Crystals with the rutile structure: lattice parameter c, band gap and volume per atom

Here we give the lattice parameter c, band gap and volume per atom of 7 crystals with the rutile structure. The values come from AM05 calculations in SIESTA. The calculations do not give the mean atomic mass. We obtain it from the formula.

```
crystal  c (Å)  mean atomic mass (u)  band gap (eV)  volume per atom (Å³)
GeO2     2.918                  34.9            0.9                  9.70
MgH2     3.050                   8.8            3.4                 10.26
TiO2     2.948                  26.6            1.8                 10.40
WO2      2.678                  71.9            0.0                 10.99
FeF2     2.902                  31.3            0.0                 11.95
HfO2     3.206                  70.2            3.8                 12.40
ZrO2     3.250                  41.1            3.5                 12.78
```

As a rule, the lattice parameter c is larger where the band gap is larger. The rule does not always hold. Compare HfO2 and ZrO2: band gap 3.8 eV and 3.5 eV, lattice parameter c 3.206 Å and 3.250 Å. Here the crystal with the larger band gap has the smaller lattice parameter c, against the trend. The band gap increases steadily along TiO2 1.8 eV, ZrO2 3.5 eV, HfO2 3.8 eV. Here one element goes down a group of the periodic table.